The following table contains defect formation energy and maximum gap near the Fermi level for 12 point defects in crystals that contain tantalum. The values were calculated with VASP at the PBE level.

```
crystal	crystal structure	defect	defect formation energy (eV)	max. gap near the Fermi level (eV)
LuYTa2O8	P2	Ta vacancy (site 2 of 2), cell of 23 atoms	15.01	2.525
ScTaO4	Cmmm	Sc vacancy, cell of 23 atoms	13.76	2.395
TaNbO5	C2/m	Nb vacancy, cell of 27 atoms	12.53	1.212
Lu2TaNbSi4O16	P-4m2	Si vacancy (site 1 of 3), cell of 23 atoms	10.45	2.630
YScTa2O8	P2	O vacancy (next to 1 Ta), cell of 23 atoms	6.58	2.790
TaNbB2O8	I-4m2	Ta-on-B antisite (site 2 of 2), cell of 48 atoms	6.10	2.804
LaTaO4	P2_1/c	O vacancy (site 1 of 4), cell of 23 atoms	6.06	2.946
TaCu3Se4	P-43m	Ta vacancy, cell of 31 atoms	5.03	1.127
Li2TaNbO6	R3	O interstitial, cell of 41 atoms	1.76	2.916
YTaO4	P2/c	O interstitial, cell of 25 atoms	1.35	3.857
MgHfTa2O8	P2	Li interstitial, cell of 25 atoms	0.44	3.771
LiTaO3	R3c	Li interstitial, cell of 41 atoms	-0.13	3.445
```

Where the defect formation energy is higher, the maximum gap near the Fermi level is, as a rule, smaller. Against this trend, the maximum gap near the Fermi level of the Si vacancy in Lu2TaNbSi4O16 (2.630 eV) is larger than that of the Ta vacancy in TaCu3Se4 (1.127 eV), even though the defect formation energy of the Si vacancy in Lu2TaNbSi4O16 (10.45 eV) is higher than that of the Ta vacancy in TaCu3Se4 (5.03 eV). For the Ta vacancy in LuYTa2O8 relative to the Nb vacancy in TaNbO5, too, the tendency is not observed. With 15.01 eV against 12.53 eV, the defect formation energy of the Ta vacancy in LuYTa2O8 is higher, whereas its maximum gap near the Fermi level of 2.525 eV is larger than the value of 1.212 eV found for the Nb vacancy in TaNbO5. Of all entries, the maximum gap near the Fermi level is largest for the O interstitial in YTaO4 (3.857 eV) and smallest for the Ta vacancy in TaCu3Se4 (1.127 eV).

The defects are taken as neutral, and their energies refer to atoms exchanged with the pure elements.